Table of surface energy and mean nearest-neighbour distance for films with (110) faces that contain phosphorus

The following entries cover 6 films with (110) faces that contain phosphorus. Their surface energy and mean nearest-neighbour distance are calculated values, obtained with MACE-MPA-0+D3(BJ) in MACE.

| crystal | crystal structure | film | surface energy (J/m²) | mean nearest-neighbour distance (Å) |
|---|---|---|---|---|
| BP(110) | zinc blende | 6.4 Å | 2.20 | 1.8791 |
| AlP(110) | zinc blende | 17.4 Å | 1.12 | 2.3369 |
| GaP(110) | zinc blende | 11.5 Å | 1.01 | 2.3386 |
| NbP(110) | I4_1md | 4.7 Å | 2.52 | 2.4642 |
| InP(110) | zinc blende | 8.4 Å | 0.76 | 2.5210 |
| SrCaPCl(110) | P4/mmm | 12.1 Å | 0.51 | 2.8663 |

At one end of the range stands SrCaPCl(110), with a mean nearest-neighbour distance of 2.8663 Å. At the other stands BP(110), with 1.8791 Å. On the whole, the surface energy is lower where the mean nearest-neighbour distance is larger. Compared with AlP(110), NbP(110) has the larger mean nearest-neighbour distance (2.4642 Å against 2.3369 Å) and yet the higher surface energy (2.52 J/m² against 1.12 J/m²).